**Data for crystals that contain germanium: mean nearest-neighbour distances**

The table lists the mean nearest-neighbour distances of 11 crystals that contain germanium, calculated with PBEsol in ABINIT. Mean atomic masses are derived from the formulas, not from the calculations.

```
crystal                mean atomic mass (u)  mean nearest-neighbour distance (Å)
RuGe (CsCl type)                         87                               2.6019
ScRuGe (P-62m)                           73                               2.5802
PtSiGe (half-Heusler)                    99                               2.5372
Ge2Pb3C (P3m1)                          130                               2.5181
Sr2HfGeO6 (Fm-3m)                        52                               2.0864
MgTi2GeO6 (R3)                           29                               1.9292
Zr2SiGeO8 (Pm)                           34                               1.8999
Li4GeO4 (Cmcm)                           18                               1.8426
Ti2SiGeO8 (Imm2)                         27                               1.8369
ScNbSiGeO8 (I-4m2)                       31                               1.7482
Si2GeO6 (C2)                             25                               1.6351
```

The table shows a broad positive relation between mean atomic mass and mean nearest-neighbour distance: a higher mean atomic mass usually accompanies a larger mean nearest-neighbour distance. Counter to this, Ge2Pb3C combines a higher mean atomic mass than RuGe (130 u against 87 u) with a smaller mean nearest-neighbour distance (2.5181 Å against 2.6019 Å). No crystal in the table exceeds RuGe in mean nearest-neighbour distance (2.6019 Å), and none falls below Si2GeO6 (1.6351 Å).